## A table of calculated minimum direct gaps for crystals that contain hafnium

The table lists the minimum direct gaps of 6 crystals that contain hafnium, calculated with r2SCAN+D3(BJ)-ATM in the unnamed code. Prior to these calculations, the structures were relaxed with r2SCAN. The mean atomic mass in the table was obtained directly from the formula and not from the calculations.

| crystal | structure | minimum direct gap (eV) | mean atomic mass (u) |
|---|---|---|---|
| MgHfIn2O6 | P-3m1 | 1.937 | 53 |
| ZrHf3O8 | Cmmm | 4.337 | 63 |
| HfSn3O8 | C222 | 3.223 | 55 |
| Zr3HfO8 | C222 | 4.625 | 48 |
| ZrHf2SnO8 | R3m | 3.609 | 58 |
| ZrHf2SiO8 | R3m | 2.920 | 50 |

Within this set of crystals, the mean atomic mass showed no clear dependence on the minimum direct gap. Of the crystals listed, Zr3HfO8 had the largest minimum direct gap (4.625 eV) and MgHfIn2O6 the smallest (1.937 eV).